For 12 crystals of space group P-4m2, the table gives the Poisson's ratio and elastic constant C11 as PET-OMAD-S calculations in UPET yield them. Unlike the other columns, the mean atomic mass needs no calculation, since the formula fixes it.

| crystal | Poisson's ratio | mean atomic mass (u) | C11 (GPa) |
|---|---|---|---|
| SiC3 | 0.154 | 16.03 | 618.0 |
| AlIn3Sb4 | 0.288 | 107.31 | 74.8 |
| Al2AsN | 0.293 | 35.72 | 189.6 |
| AlIn3P4 | 0.296 | 61.92 | 121.1 |
| AlIn3As4 | 0.296 | 83.89 | 95.5 |
| Li3MgCd4 | 0.299 | 61.85 | 91.1 |
| In2PN | 0.311 | 68.66 | 170.2 |
| ZnCdTe2 | 0.315 | 108.25 | 70.8 |
| CsKMgSe2 | 0.334 | 70.85 | 37.8 |
| CsKMgTe2 | 0.341 | 90.30 | 30.1 |
| Cd3HgTe4 | 0.359 | 131.03 | 60.7 |
| Pt2NCl | 0.426 | 109.90 | 194.6 |

The mean atomic mass and the Poisson's ratio mostly rise together in this table. One exception involves AlIn3Sb4 and Li3MgCd4. Although AlIn3Sb4 has the higher mean atomic mass, with 107.31 u against 61.85 u, its Poisson's ratio of 0.288 is lower than that of Li3MgCd4, 0.299. The Poisson's ratio ranges from 0.154 for SiC3 to 0.426 for Pt2NCl.